## Calculated Fermi velocity and density of states near the Fermi level of crystals of two elements

Calculated with PBEsol in Elk, the Fermi velocity and density of states near the Fermi level of 11 crystals of two elements are collected in the table below. Relaxation of the crystal structures had been done beforehand with r2SCAN. The column of mean atomic mass needs no calculation, since it follows from the formula.

| crystal | mean Fermi velocity (×10⁵ m/s) | DOS within 0.2 eV of the Fermi level (states/eV per atom) | mean atomic mass (u) |
|---|---|---|---|
| TaGe (zinc blende) | 3.84 | 0.822 | 126.79 |
| YS (NiAs type) | 4.69 | 0.549 | 60.48 |
| Ta3Ru (Fm-3m) | 5.14 | 0.599 | 160.98 |
| Ta3Mo (Fm-3m) | 6.03 | 1.073 | 159.70 |
| TaC (P6_3/mmc) | 6.51 | 0.411 | 96.48 |
| HgSe (rock salt) | 6.62 | 0.538 | 139.78 |
| GeC (rock salt) | 7.00 | 0.424 | 42.32 |
| PdTe (rock salt) | 9.31 | 0.633 | 117.01 |
| InSb (C2/m) | 11.25 | 0.536 | 118.29 |
| AuSn (NiAs type) | 11.49 | 0.333 | 157.84 |
| SnAs (rock salt) | 14.57 | 0.328 | 96.82 |

The density of states near the Fermi level ranges from 0.328 states/eV per atom for SnAs to 1.073 states/eV per atom for Ta3Mo. In general, a higher density of states near the Fermi level goes with a lower Fermi velocity in this table.

Compare PdTe and TaC. Although the density of states near the Fermi level of PdTe is higher (0.633 states/eV per atom against 0.411 states/eV per atom), its Fermi velocity (9.31 ×10⁵ m/s) is higher than the 6.51 ×10⁵ m/s of TaC. A further case runs counter to this pattern. Of the two, Ta3Mo has the higher density of states near the Fermi level (1.073 states/eV per atom, against 0.549 states/eV per atom for YS), and still its Fermi velocity is higher, with 6.03 ×10⁵ m/s compared with 4.69 ×10⁵ m/s.